**Calculated maximum atomic spin moment and density for crystals that contain oxygen**

We calculated the maximum atomic spin moment and density of 7 crystals that contain oxygen with PBEsol, using VASP. The results are listed below.

| crystal | max. spin moment of an atom (μB) | density (g/cm³) |
|---|---|---|
| CrPbO4 (Cmmm) | 1.99 | 7.6 |
| BaFe2SnO6 (R32) | 2.72 | 6.8 |
| GdInO3 (P3m1) | 6.77 | 8.1 |
| TiCoO3 (R-3) | 2.51 | 5.2 |
| Mg3CoSi2O8 (Pmc2_1) | 2.59 | 3.6 |
| Y2Co2S3O3 (P-4m2) | 0.48 | 5.0 |
| CsGaRe2O6 (P4/mmm) | 0.11 | 8.4 |

Knowing the maximum atomic spin moment of a crystal in this table tells little about its density.